### Crystals that contain platinum compared by mean nearest-neighbour distance and density

The mean nearest-neighbour distance and density listed here for 12 crystals that contain platinum are calculated values (HISS, the unnamed code).

| crystal | mean nearest-neighbour distance (Å) | density (g/cm³) |
|---|---|---|
| PtN2 (Pa-3) | 1.626 | 13.8 |
| PtSi2 (Pnnm) | 2.374 | 8.9 |
| PdPt3Si8 (C2/m) | 2.378 | 8.1 |
| PtSi (Pnma) | 2.399 | 12.6 |
| NiPt (CsCl type) | 2.543 | 16.6 |
| PtMo3 (Pm-3n) | 2.544 | 13.3 |
| Cd2Pt (antifluorite) | 2.768 | 10.7 |
| PtBi2 (Pa-3) | 2.773 | 13.5 |
| AuPt2 (I4/mmm) | 2.776 | 20.6 |
| ZrPt8 (I4/mmm) | 2.778 | 19.7 |
| Ag5Pt3 (R-3m) | 2.824 | 14.3 |
| Au5Pt3 (R-3m) | 2.830 | 19.8 |

On the whole, the density is higher for crystals whose mean nearest-neighbour distance is larger. Not every pair fits. Although the mean nearest-neighbour distance of Cd2Pt is larger than that of PtN2 (2.768 Å, 1.626 Å), its density, 10.7 g/cm³, is lower than the 13.8 g/cm³ of PtN2.

Likewise, PtBi2 has a larger mean nearest-neighbour distance than NiPt (2.773 Å vs. 2.543 Å), while its density is lower (13.5 g/cm³ vs. 16.6 g/cm³). Cd2Pt and AuPt2 have nearly the same mean nearest-neighbour distance (2.768 Å and 2.776 Å) but clearly different densities (10.7 g/cm³ and 20.6 g/cm³).